Computed minimum direct gap, effective hole mass and minimum optical phonon frequency in crystals that contain tellurium

The table lists 10 crystals that contain tellurium with their minimum direct gap, effective hole mass and minimum optical phonon frequency, all calculated with r2SCAN in VASP.

\begin{tabular}{lrrrr}
\hline
crystal & structure & minimum direct gap (eV) & hole mass (mₑ) & min. optical phonon at Γ (cm⁻¹) \\
\hline
Be4Te3Se & P-4m2 & 2.30 & 0.316 & 80 \\
Sr2CaTe3 & P-3m1 & 2.92 & 0.371 & 65 \\
Ca2MgTe3 & P-3m1 & 2.92 & 0.374 & 65 \\
MgPb2TeSe2 & P-3m1 & 1.24 & 0.230 & 48 \\
Cs2TeCl6 & Fm-3m & 3.08 & 2.271 & 48 \\
Cd2TeSe & P-4m2 & 0.91 & 0.212 & 37 \\
Cd4Te3Se & P3m1 & 0.82 & 0.238 & 24 \\
Ag2HgSiTe3S & Cm & 0.63 & 0.229 & 23 \\
KIn3P2Te2 & P-4m2 & 0.76 & 0.918 & 15 \\
LaCuTeO & P4/nmm & 1.51 & 0.480 & -45 \\
\hline
\end{tabular}

The minimum optical phonon frequency ranges from −45 cm⁻¹ for LaCuTeO up to 80 cm⁻¹ for Be4Te3Se. On the whole, the minimum optical phonon frequency rises with the minimum direct gap: where the minimum direct gap is larger, the minimum optical phonon frequency tends to be higher too. Compare Cs2TeCl6 and Be4Te3Se: the minimum direct gap is 3.08 eV for Cs2TeCl6 and 2.30 eV for Be4Te3Se, while the minimum optical phonon frequency is 48 cm⁻¹ and 80 cm⁻¹. So here the larger minimum direct gap goes with the lower minimum optical phonon frequency.

Negative entries in the phonon table are the usual way of writing imaginary frequencies. An imaginary frequency means the structure, as given, is not stable. A calculation of this type cannot show that a crystal can be made. Several of the crystals here are so far only on paper.